For 9 crystals of space group R3m, the band gap and density listed here were obtained from calculations with LDA, carried out in CP2K 2026.2.

| crystal | band gap (eV) | density (g/cm³) |
|---|---|---|
| ZnS | 2.09 | 4.324 |
| Al3GaAs3P | 1.24 | 3.888 |
| GaAl3As4 | 1.24 | 4.192 |
| Al3GaInAs5 | 0.48 | 4.559 |
| Sb2TeSe2 | 0.45 | 6.403 |
| GeSnTeS | 0.20 | 5.910 |
| Ga2TeSe2 | 0.00 | 6.232 |
| Ga3Sb2As2N3 | 0.00 | 6.572 |
| AlInBiAs | 0.00 | 6.077 |

Of the crystals listed, 3 contain tellurium. Their mean band gap is 0.22 eV, compared with 0.84 eV for the others. Crystals with a higher density tend, on the whole, to have a smaller band gap. An exception is found in Sb2TeSe2 and AlInBiAs. The density of Sb2TeSe2 is higher (6.403 g/cm³ against 6.077 g/cm³), but its band gap, at 0.45 eV, is larger than that of AlInBiAs, at 0.00 eV.